**Summary of density of states near the Fermi level and formation energy for crystals of three elements**

For 7 crystals of three elements, the density of states near the Fermi level and formation energy were calculated with PBEsol, using GPAW 26.7.0, and are summarised in the table. The mean atomic mass is not a result of the calculations but follows from the formula.

```
crystal  structure  DOS within 0.2 eV of the Fermi level (states/eV per atom)  formation energy (eV/atom)  mean atomic mass (u)
Nb2PbS        Imm2                                                        0.7                     −0.3278                   106
ZrHfN2      P4/mmm                                                        0.3                     −1.9268                    74
Ge4SnC        P3m1                                                        0.2                      0.5254                    70
Ru4GeC3        R3m                                                        0.6                      0.5042                    64
TiNiGe2     Pmn2_1                                                        0.4                     −0.3975                    63
YGaSi        P-62m                                                        0.3                     −0.5403                    62
Al4SiPb        R3m                                                        0.4                      0.2555                    57
```

No clear relation between the density of states near the Fermi level and the mean atomic mass is found in this table. The density of states near the Fermi level is highest for Nb2PbS, with 0.7 states/eV per atom, and lowest for Ge4SnC, with 0.2 states/eV per atom.